In this exercise we look at 13 crystals of space group P4/mmm. Their band gaps were calculated with PBE0, using VASP 6.6.1, and are listed in the table. Before these calculations, the structures had been relaxed with another method, PBE. One column is not a calculated result: the mean atomic mass, which is fixed by the formula.

| crystal | band gap (eV) | mean atomic mass (u) |
|---|---|---|
| SbHF2 | 0.0 | 40.2 |
| Mg4SiGe | 1.1 | 33.0 |
| Ba2TiPbO6 | 1.6 | 62.6 |
| Ba3ZnP2S | 1.6 | 81.6 |
| Sr2TiPbO6 | 1.8 | 52.6 |
| Ba3ZnP2O | 2.0 | 79.3 |
| ScAlN2 | 2.6 | 25.0 |
| Ba2TaAlO6 | 2.9 | 57.9 |
| Ba2ScTaO6 | 3.0 | 59.7 |
| Ba3HfSn2O9 | 3.4 | 64.8 |
| BaSrTi2O6 | 3.9 | 41.7 |
| BaCaHf2O6 | 5.9 | 63.0 |
| SrMgF4 | 8.5 | 31.3 |

The mean atomic mass and the band gap show no clear relation in this table. For the 3 crystals that contain strontium, the band gap averages 4.7 eV. The other crystals average 2.4 eV. With almost equal mean atomic mass, 62.6 u for Ba2TiPbO6 and 63.0 u for BaCaHf2O6, the two crystals still differ clearly in band gap, 1.6 eV against 5.9 eV. The band gap ranges from 0.0 eV for SbHF2 to 8.5 eV for SrMgF4.